## Density of states near the Fermi level and mean nearest-neighbour distance across crystals of three elements, as calculated

The density of states near the Fermi level and mean nearest-neighbour distance shown for these 15 crystals of three elements are calculated values, obtained with PBEsol in the unnamed plane-wave code.

```
crystal                DOS within 0.2 eV of the Fermi level (states/eV per atom)  mean nearest-neighbour distance (Å)
Mn2Fe2Co (C2/m)                                                             1.37                                2.388
Ta6AlNi (Pm-3)                                                              1.35                                2.602
TaCo2Cu (P3m1)                                                              0.97                                2.491
Al2Co3Au3 (Fmmm)                                                            0.88                                2.666
ZrNi4Cu (F-43m)                                                             0.62                                2.470
LuPt2Si2 (I4/mmm)                                                           0.56                                2.507
Al4CoIr2 (R-3m)                                                             0.54                                2.499
W2MoN3 (P-6m2)                                                              0.52                                2.157
MnRh2Sn (Heusler)                                                           0.50                                2.687
Ga2PC2 (I4/mmm)                                                             0.36                                1.966
GaIn3S4 (Cmmm)                                                              0.35                                2.735
Ti2AlC (P6_3/mmc)                                                           0.34                                2.285
Ta3NbC4 (I4/mmm)                                                            0.33                                2.216
TiTaC2 (I4_1/amd)                                                           0.28                                2.173
MnPdSb (half-Heusler)                                                       0.27                                2.651
```

No other crystal in the table reaches the mean nearest-neighbour distance of GaIn3S4, 2.735 Å, and none falls below that of Ga2PC2, 1.966 Å. There is no obvious trend linking density of states near the Fermi level to mean nearest-neighbour distance among these crystals.